Scope: 7 crystals that contain lead. Quantities: bulk modulus, formation energy and entropy at 298 K. All were calculated with PET-OMAD-S in UPET 0.3.1.

| crystal | structure | bulk modulus (GPa) | formation energy (eV/atom) | entropy at 298 K (J/(K·mol of atoms)) |
|---|---|---|---|---|
| Mg3PbS4 | Pm-3m | 67 | -1.1225 | 33 |
| CdPb2Te3 | P-3m1 | 43 | -0.3347 | 54 |
| CdPb2SeS2 | P-3m1 | 59 | -0.5271 | 45 |
| Pb3Te2S | P-3m1 | 45 | -0.4163 | 53 |
| CaPb3Te4 | Pm-3m | 42 | -0.6865 | 52 |
| CaPbTe2 | P4/mmm | 41 | -1.0062 | 48 |
| CdPb3S4 | R-3m | 60 | -0.5424 | 44 |

The bulk modulus of Mg3PbS4 is the highest in the set (67 GPa). The bulk modulus of CaPbTe2 is the lowest (41 GPa). In most cases, a higher bulk modulus goes with a lower entropy at 298 K. An exception: CdPb2Te3 has a higher bulk modulus than CaPbTe2 (43 GPa, 41 GPa), but a higher entropy at 298 K (54 J/(K·mol of atoms), 48 J/(K·mol of atoms)). For crystals that contain tellurium (4 of them), the average bulk modulus is 43 GPa. For the others it is 62 GPa.